## Density of states near the Fermi level, distance to the site's neighbours and change in volume per atom of point defects in crystals that contain oxygen: calculated values

I calculated the density of states near the Fermi level, distance to the site's neighbours and change in volume per atom of 9 point defects in crystals that contain oxygen with PBEsol, using the unnamed plane-wave code, and the values are collected below.

```
crystal    crystal structure                                           defect  DOS within 0.4 eV of the Fermi level (states/eV per atom)  mean distance to neighbours (Å)  change in volume (%)
RuO2                P4_2/mnm                       Ge-doped, cell of 24 atoms                                                       0.66                            1.922                -0.737
BaRuO3                P6_3mc                                          16.7% F                                                       0.53                            2.163                -0.363
SrCaIr3O8                R3m                       Cl-doped, cell of 26 atoms                                                       0.44                            2.350                 5.538
Pt2PbO4                  P-1                       Cu-doped, cell of 28 atoms                                                       0.35                            1.922                -1.087
MgCu2O3                 Pmmn                       Ag-doped, cell of 48 atoms                                                       0.35                            2.156                 1.228
SrCuO2                P4/mmm                        N-doped, cell of 32 atoms                                                       0.34                            1.872                 0.488
RuWO5                   Amm2  10% N, +0.75% biaxial strain in the (100) plane                                                       0.29                            1.845                -0.575
BaBiO3                  C2/m                       La-doped, cell of 30 atoms                                                       0.12                            2.431                 0.247
CrIn2TeO8               Cmmm                        N-doped, cell of 24 atoms                                                       0.12                            1.618                 0.342
```

At the top of the range in change in volume per atom is Cl-doped SrCaIr3O8 with 5.538 %, at the bottom Cu-doped Pt2PbO4 with -1.087 %. There is no clear pattern connecting the distance to the site's neighbours with the change in volume per atom in these data.